This table collects calculated values for 8 point defects in crystals that contain nickel. The properties shown are maximum atomic spin moment, defect formation energy and density of states near the Fermi level, and every value comes from r2SCAN calculations in VASP 6.6.1.

| crystal | crystal structure | defect | max. spin moment of an atom (μB) | defect formation energy (eV) | DOS within 0.4 eV of the Fermi level (states/eV per atom) |
|---|---|---|---|---|---|
| Th2Ni17 | P6_3/mmc | Th vacancy (18-fold site), cell of 37 atoms | 0.668 | 5.842 | 1.114 |
| Ni | fcc | H interstitial, cell of 28 atoms | 0.769 | 0.189 | 1.186 |
| Ni7Ag | Fm-3m | Ni vacancy (next to 2 Ag and 10 Ni), cell of 31 atoms | 0.821 | 1.147 | 1.172 |
| Al6Co3NiRu2 | Pmmm | Al-on-Co antisite (site 1 of 2), cell of 24 atoms | 0.935 | 0.863 | 0.293 |
| CoNi | R-3m | Co vacancy, cell of 31 atoms | 1.956 | 1.658 | 1.017 |
| Fe2NiPt | Cmmm | Pt vacancy, cell of 31 atoms | 3.107 | 2.553 | 0.660 |
| Mn3Co2Ni7 | P2/m | Ni vacancy (site 5 of 5), cell of 23 atoms | 3.706 | 1.920 | 0.713 |
| MnNiSb | half-Heusler | Sb-on-Ni antisite, cell of 24 atoms | 4.013 | 3.712 | 0.259 |

Of all the crystals in the table, the Sb-on-Ni antisite in MnNiSb has the largest maximum atomic spin moment, at 4.013 μB, and the Th vacancy in Th2Ni17 has the smallest maximum atomic spin moment, at 0.668 μB. In this table, a larger maximum atomic spin moment mostly comes with a lower density of states near the Fermi level. We should read this as a tendency, since not every pair of crystals follows it. The Ni vacancy in Mn3Co2Ni7 does not follow this pattern. Its maximum atomic spin moment of 3.706 μB is larger than the 0.935 μB of the Al-on-Co antisite in Al6Co3NiRu2, yet its density of states near the Fermi level, 0.713 states/eV per atom, is higher than that of the Al-on-Co antisite in Al6Co3NiRu2 (0.293 states/eV per atom). The defects here are neutral, and their energies are given for atoms exchanged with the pure elements.